# Crystals that contain tellurium compared by minimum optical phonon frequency, maximum zone-centre phonon frequency without LO shift, mean nearest-neighbour distance and density

Using CP2K with PBE+D3, we obtained the minimum optical phonon frequency, maximum zone-centre phonon frequency without LO shift, mean nearest-neighbour distance and density of 12 crystals that contain tellurium, listed in the table below.

\begin{tabular}{lrrrrr}
\hline
crystal & structure & min. optical phonon at Γ (cm⁻¹) & max. phonon at Γ, no LO shift (cm⁻¹) & mean nearest-neighbour distance (Å) & density (g/cm³) \\
\hline
HgTe & P3\_221 & 25.5 & 161.8 & 2.7870 & 8.7 \\
Hg2TeSe & R3m & 13.7 & 160.8 & 2.7205 & 7.7 \\
HgTe & P6\_3mc & 13.4 & 136.2 & 2.8502 & 7.6 \\
ZnHgTeSe & R3m & -45.5 & 174.9 & 2.6116 & 6.8 \\
ZnPbTe2 & P3m1 & -31.6 & 167.5 & 2.7786 & 6.0 \\
InCuTe2 & I-42d & 51.1 & 199.6 & 2.6488 & 5.9 \\
AgInTe2 & I-42d & 20.6 & 167.1 & 2.7936 & 5.8 \\
Cd2TeSe & P3m1 & 24.7 & 176.0 & 2.7071 & 5.6 \\
GaInTe2 & P-6m2 & 30.3 & 275.1 & 2.7042 & 5.4 \\
GaInTeSe & R3m & 55.1 & 261.9 & 2.6522 & 5.3 \\
Cd2TeS & P3m1 & 21.8 & 253.1 & 2.6272 & 5.3 \\
GaInTeSe & P-6m2 & 31.3 & 299.7 & 2.6254 & 5.3 \\
\hline
\end{tabular}

Crystals with a higher density mostly have a lower maximum zone-centre phonon frequency without LO shift. An exception appears between HgTe (P3_221) (density 8.7 g/cm³, maximum zone-centre phonon frequency without LO shift 161.8 cm⁻¹) and HgTe (P6_3mc) (density 7.6 g/cm³, maximum zone-centre phonon frequency without LO shift 136.2 cm⁻¹). The density is higher for HgTe (P3_221), but its maximum zone-centre phonon frequency without LO shift is higher. The phonon table lists imaginary frequencies as negative values. Any such value shows that the structure in its present form is not stable. Some of these crystals exist only on paper, and calculations like these cannot show which of them can be made.